Below are band gaps of 8 crystals of three elements. None of the values is measured. They were computed in VASP with B3LYP. Structure relaxation used a different method: rev-vdW-DF2. The mean atomic mass is not a calculated result. It follows from the formula.

<table>
<tr><th>crystal</th><th>structure</th><th>mean atomic mass (u)</th><th>band gap (eV)</th></tr>
<tr><td>ZnSnO2</td><td>P4mm</td><td>54</td><td>2.901</td></tr>
<tr><td>ZnSnO2</td><td>C2/m</td><td>54</td><td>1.828</td></tr>
<tr><td>ZnSnS2</td><td>P-6m2</td><td>62</td><td>1.421</td></tr>
<tr><td>CdSnS2</td><td>P-6m2</td><td>74</td><td>1.390</td></tr>
<tr><td>Sb4Te3S3</td><td>Cm</td><td>97</td><td>1.176</td></tr>
<tr><td>HgSnS2</td><td>P-6m2</td><td>96</td><td>1.095</td></tr>
<tr><td>Bi2Te2O</td><td>C2/m</td><td>138</td><td>1.040</td></tr>
<tr><td>Bi2Te2S</td><td>R-3m</td><td>141</td><td>0.993</td></tr>
</table>

For band gap, ZnSnO2 (P4mm) leads with 2.901 eV. Bi2Te2S comes last with 0.993 eV. The mean atomic mass and the band gap tend to move in opposite directions. Crystals with a higher mean atomic mass mostly have a smaller band gap. Sb4Te3S3 and HgSnS2 form an exception. Sb4Te3S3 has a higher mean atomic mass (97 u against 96 u). Its band gap is larger all the same (1.176 eV against 1.095 eV).